## Crystals that contain oxygen compared by formation energy, mean nearest-neighbour distance and band gap

We calculated the formation energy, mean nearest-neighbour distance and band gap of 7 crystals that contain oxygen with PBEsol, running the calculations in VASP 6.6.1. The table gathers the results.

| crystal | structure | formation energy (eV/atom) | mean nearest-neighbour distance (Å) | band gap (eV) |
|---|---|---|---|---|
| RbZnCO3F | P-6m2 | -1.685 | 1.73 | 1.0 |
| ZrSiO4 | Ima2 | -3.002 | 1.73 | 4.5 |
| HfTi2WO8 | Pmmm | -2.883 | 1.98 | 0.0 |
| Hf3TiO8 | Pmm2 | -3.470 | 1.99 | 2.7 |
| CuRh2O4 | spinel | -0.761 | 2.01 | 0.0 |
| Mg3SnO4 | Cm | -2.293 | 2.01 | 2.1 |
| VAlSe2O2 | Cmmm | -1.385 | 2.05 | 0.0 |

A crystal with a higher formation energy will, more often than not, have a smaller band gap. RbZnCO3F and HfTi2WO8 run against this tendency. RbZnCO3F has the higher formation energy of the two (-1.685 eV/atom and -2.883 eV/atom), while its band gap is larger (1.0 eV and 0.0 eV).